### Table of distance to the site's neighbours and change in volume per atom for point defects in crystals that contain germanium

For 16 point defects in crystals that contain germanium, the distance to the site's neighbours and change in volume per atom were calculated with PET-OMat-S, using UPET. The results are given in the table below.

```
crystal     crystal structure                                                               defect  mean distance to neighbours (Å)  change in volume (%)
Si11Ge                   Pmm2                                           Mg-doped, cell of 24 atoms                             2.78                 2.062
Si5GeSn2                P-42m                                           In-doped, cell of 32 atoms                             2.60                 1.501
Si6Ge7Sn                   C2                                                              16.7% B                             2.14                -5.908
Si3Ge3N8                  P-6                                                              4.17% O                             1.93                 0.181
Si3Ge5                   Pmm2                                           As-doped, cell of 32 atoms                             2.53                 0.246
Si2GeC                   P3m1                                                             6.25% Ga                             2.15                 1.106
Si5Ge3                  P-43m                                                               10% In                             2.53                 4.542
GeO2                   P3_221                                                              5.56% N                             1.85                -0.325
CaPd2Ge2               I4/mmm  Si-doped, −1.5% biaxial strain in the (001) plane, cell of 25 atoms                             2.44                -0.635
Si2Ge3SnN8                 Pm                                            S-doped, cell of 28 atoms                             2.28                 3.329
VGe3                    Pm-3n                                                             4.17% Si                             2.92                -0.652
SiGe                    P-6m2                                                               25% In                             2.67                 7.357
GeSn                     Pmma                                                             12.5% In                             2.73                -0.339
Ti2Zn3Ge3                C2/m                                                             11.1% Ga                             2.85                 0.152
Ge                    diamond                                           Te-doped, cell of 32 atoms                             2.76                 2.683
ZnGeAsP                   R3m                                                               25% Al                             2.45                 0.834
```

Within this table, the change in volume per atom and the distance to the site's neighbours appear to be unrelated. The distance to the site's neighbours ranges from 1.85 Å for GeO2 with 5.56% N to 2.92 Å for VGe3 with 4.17% Si.